**Crystals of space group I4mm and their density, mean nearest-neighbour distance and formation energy**

We used SevenNet with SevenNet-0 to calculate the density, mean nearest-neighbour distance and formation energy of 12 crystals of space group I4mm. The table shows the values. The mean atomic mass follows directly from the formula and was not calculated.

```json
[
  {"crystal": "TaWMo", "density (g/cm³)": 15.280, "mean nearest-neighbour distance (Å)": 2.7497, "formation energy (eV/atom)": -0.2186, "mean atomic mass (u)": 153.6},
  {"crystal": "Hg2IF", "density (g/cm³)": 7.202, "mean nearest-neighbour distance (Å)": 2.3901, "formation energy (eV/atom)": -0.7357, "mean atomic mass (u)": 136.8},
  {"crystal": "InBiTeO2", "density (g/cm³)": 8.200, "mean nearest-neighbour distance (Å)": 2.4747, "formation energy (eV/atom)": -1.0420, "mean atomic mass (u)": 96.7},
  {"crystal": "TaNbSe5", "density (g/cm³)": 3.894, "mean nearest-neighbour distance (Å)": 2.4566, "formation energy (eV/atom)": -0.3493, "mean atomic mass (u)": 95.5},
  {"crystal": "LaRhGe3", "density (g/cm³)": 7.520, "mean nearest-neighbour distance (Å)": 2.6003, "formation energy (eV/atom)": -0.7682, "mean atomic mass (u)": 91.9},
  {"crystal": "BaAg2AsP", "density (g/cm³)": 6.652, "mean nearest-neighbour distance (Å)": 2.7027, "formation energy (eV/atom)": -0.5322, "mean atomic mass (u)": 91.8},
  {"crystal": "Ni3IrSi2Ge2", "density (g/cm³)": 9.020, "mean nearest-neighbour distance (Å)": 2.4055, "formation energy (eV/atom)": -0.3673, "mean atomic mass (u)": 71.2},
  {"crystal": "BaFe2AsP", "density (g/cm³)": 6.178, "mean nearest-neighbour distance (Å)": 2.4550, "formation energy (eV/atom)": -0.7482, "mean atomic mass (u)": 71.0},
  {"crystal": "NiPdRuSi6", "density (g/cm³)": 5.376, "mean nearest-neighbour distance (Å)": 2.3805, "formation energy (eV/atom)": -0.3901, "mean atomic mass (u)": 48.3},
  {"crystal": "CoNiRuSi6", "density (g/cm³)": 5.163, "mean nearest-neighbour distance (Å)": 2.3511, "formation energy (eV/atom)": -0.4333, "mean atomic mass (u)": 43.0},
  {"crystal": "BaSrTi2O6", "density (g/cm³)": 5.331, "mean nearest-neighbour distance (Å)": 2.0777, "formation energy (eV/atom)": -3.1528, "mean atomic mass (u)": 41.7},
  {"crystal": "ScAlInN3", "density (g/cm³)": 5.649, "mean nearest-neighbour distance (Å)": 2.1076, "formation energy (eV/atom)": -0.8375, "mean atomic mass (u)": 38.1}
]
```

TaWMo has the largest mean nearest-neighbour distance, at 2.7497 Å, and BaSrTi2O6 the smallest, at 2.0777 Å. The mean nearest-neighbour distance tends to be larger in crystals whose mean atomic mass is higher. Hg2IF and BaAg2AsP go against this tendency. The mean atomic mass of Hg2IF is higher (136.8 u against 91.8 u), yet its mean nearest-neighbour distance is smaller (2.3901 Å against 2.7027 Å).